### Crystals that contain titanium compared by mean nearest-neighbour distance and density

Here we turn to 21 crystals that contain titanium. Their mean nearest-neighbour distance and density, as calculated with r2SCAN+D3(BJ) in GPAW, are listed in the table that follows.

| crystal | structure | mean nearest-neighbour distance (Å) | density (g/cm³) |
|---|---|---|---|
| TiCl4 | P2/c | 2.25 | 2.587 |
| Ti2WMoS8 | Pm | 2.41 | 4.776 |
| TiS2 | CdI2 type | 2.42 | 3.268 |
| TiTaSnS6 | R3 | 2.43 | 4.715 |
| TiWSeS3 | P3m1 | 2.44 | 5.910 |
| TiTaSnS6 | P3m1 | 2.48 | 4.880 |
| Zr2TiVS8 | P-3m1 | 2.48 | 3.646 |
| TiSe5 | Cmcm | 2.49 | 5.089 |
| ZrTiS4 | P-3m1 | 2.49 | 3.554 |
| Ti2Sn2Se3S5 | Pm | 2.50 | 4.511 |
| HfTiSe2S2 | P3m1 | 2.52 | 5.613 |
| TiW2MoSe8 | Pmm2 | 2.53 | 7.625 |
| TiPtSe4 | P2/m | 2.53 | 7.080 |
| TiTeSe2 | Pm | 2.56 | 5.993 |
| TiSn2Se3S3 | P3m1 | 2.58 | 4.934 |
| Hf3TiSe8 | P-3m1 | 2.62 | 6.909 |
| TiWTe2Se2 | P-6m2 | 2.65 | 7.599 |
| HfTiTe2Se2 | Pm | 2.65 | 6.762 |
| HfTiTe2Se2 | P3m1 | 2.68 | 6.761 |
| TiPtTe4 | P2/m | 2.71 | 7.825 |
| Ti2Te5Se | Pm | 2.73 | 6.545 |

The mean nearest-neighbour distance ranges from 2.25 Å for TiCl4 up to 2.73 Å for Ti2Te5Se. In most cases, a crystal with a higher density also has a larger mean nearest-neighbour distance, though this should be read as a tendency rather than a strict rule. TiW2MoSe8 is one case that doesn't fit. Its density of 7.625 g/cm³ is higher than the 6.545 g/cm³ of Ti2Te5Se. Its mean nearest-neighbour distance of 2.53 Å is smaller than the 2.73 Å of Ti2Te5Se.